Band gap, density and volume per atom for a set of crystals of space group P-43m

For this exercise we computed the band gap, density and volume per atom of 8 crystals of space group P-43m with PBE, using VASP, and collected the results in the following table. The mean atomic mass is included for comparison. It follows from the formula rather than from any calculation.

| crystal | mean atomic mass (u) | band gap (eV) | density (g/cm³) | volume per atom (Å³) |
|---|---|---|---|---|
| Si7C | 26.1 | 0.0 | 2.473 | 17.5 |
| Mg3ZnS4 | 33.3 | 2.9 | 2.474 | 22.4 |
| GaO5 | 25.0 | 0.0 | 3.599 | 11.5 |
| Al3GaSb4 | 79.7 | 0.4 | 4.379 | 30.2 |
| Si3Sn4 | 79.9 | 0.0 | 4.433 | 29.9 |
| GaIn3P4 | 67.3 | 0.6 | 4.469 | 25.0 |
| In4Sb3As | 112.4 | 0.0 | 5.374 | 34.7 |
| Cd3HgSe4 | 106.7 | 0.1 | 5.885 | 30.1 |

For this set of crystals, the mean atomic mass neither rises nor falls in any recognisable way with the band gap.

The densities from PBE are usually slightly too low, since the volumes it gives are slightly larger than measured.